**Data set: surface energy and mean nearest-neighbour distance of films with (001) faces**

Here we report the surface energy and mean nearest-neighbour distance for 10 films with (001) faces, all calculated with SevenNet-l3i5 using SevenNet 0.13.0.

```
crystal        crystal structure    film  surface energy (J/m²)  mean nearest-neighbour distance (Å)
GdN(001)               rock salt  19.9 Å                   0.80                               2.4334
CrTe(001)              rock salt   8.6 Å                   0.48                               2.7837
RbF(001)               rock salt  11.5 Å                   0.16                               2.8220
GeO2(001)                 rutile   5.8 Å                   0.92                               1.8173
BeO(001)                P4_2/mnm   8.1 Å                   1.64                               1.5802
ZrTiO4(001)                 P2/c  12.7 Å                   0.93                               1.9509
NbS2(001)                 rutile   4.9 Å                   0.78                               2.3724
HfO2(001)                   Pbca   5.0 Å                   1.46                               2.0160
Ga2Ge2O7(001)               C2/c   4.6 Å                   0.91                               1.7707
InCuAu(001)                 Cmcm  11.3 Å                   0.74                               2.7525
```

The data show a tendency for the mean nearest-neighbour distance to fall as the surface energy rises, so crystals with a higher surface energy mostly show a smaller mean nearest-neighbour distance. HfO2(001) breaks the pattern relative to Ga2Ge2O7(001). Its surface energy is higher (1.46 J/m² against 0.91 J/m²), while its mean nearest-neighbour distance is larger (2.0160 Å against 1.7707 Å).